The maximum atomic spin moment and gap between filled and empty levels were calculated for 11 point defects in crystals that contain fluorine. The method is r2SCAN. The program is GPAW. The geometries used here were relaxed with another method, PBEsol.

```json
[
  {"crystal": "NaF", "crystal structure": "rock salt", "defect": "H interstitial, cell of 33 atoms", "max. spin moment of an atom (μB)": 0.3, "gap between filled and empty levels (eV)": 3.521},
  {"crystal": "BaF2", "crystal structure": "fluorite", "defect": "Li interstitial, cell of 25 atoms", "max. spin moment of an atom (μB)": 0.0, "gap between filled and empty levels (eV)": 0.645},
  {"crystal": "LiF", "crystal structure": "rock salt", "defect": "Cd-doped, cell of 32 atoms", "max. spin moment of an atom (μB)": 0.3, "gap between filled and empty levels (eV)": 0.300},
  {"crystal": "CdSnF6", "crystal structure": "R-3", "defect": "Cd-on-Sn antisite, +1.2% biaxial strain in the (0001) plane, cell of 32 atoms", "max. spin moment of an atom (μB)": 0.3, "gap between filled and empty levels (eV)": 0.298},
  {"crystal": "Mg3FeF8", "crystal structure": "Cmmm", "defect": "F vacancy (site 3 of 3), cell of 23 atoms", "max. spin moment of an atom (μB)": 3.6, "gap between filled and empty levels (eV)": 0.083},
  {"crystal": "FeOF", "crystal structure": "Pmn2_1", "defect": "O vacancy, cell of 23 atoms", "max. spin moment of an atom (μB)": 3.9, "gap between filled and empty levels (eV)": 0.035},
  {"crystal": "LiNbF6", "crystal structure": "R-3", "defect": "Cu interstitial, −2% biaxial strain in the (0001) plane, cell of 33 atoms", "max. spin moment of an atom (μB)": 0.2, "gap between filled and empty levels (eV)": 0.023},
  {"crystal": "Cs2MnF6", "crystal structure": "Fm-3m", "defect": "Cs vacancy, cell of 35 atoms", "max. spin moment of an atom (μB)": 2.6, "gap between filled and empty levels (eV)": 0.000},
  {"crystal": "CaHF", "crystal structure": "half-Heusler", "defect": "La-doped, cell of 24 atoms", "max. spin moment of an atom (μB)": 0.1, "gap between filled and empty levels (eV)": 0.000},
  {"crystal": "AlTlF4", "crystal structure": "I4/mcm", "defect": "Tl vacancy, cell of 23 atoms", "max. spin moment of an atom (μB)": 0.2, "gap between filled and empty levels (eV)": 0.000},
  {"crystal": "AlF3", "crystal structure": "ReO3 type", "defect": "F interstitial, cell of 33 atoms", "max. spin moment of an atom (μB)": 0.6, "gap between filled and empty levels (eV)": 0.000}
]
```

The largest value of the maximum atomic spin moment is 3.9 μB, for the O vacancy in FeOF. The smallest is 0.0 μB, for the Li interstitial in BaF2. No clear tendency connects the maximum atomic spin moment with the gap between filled and empty levels in these crystals.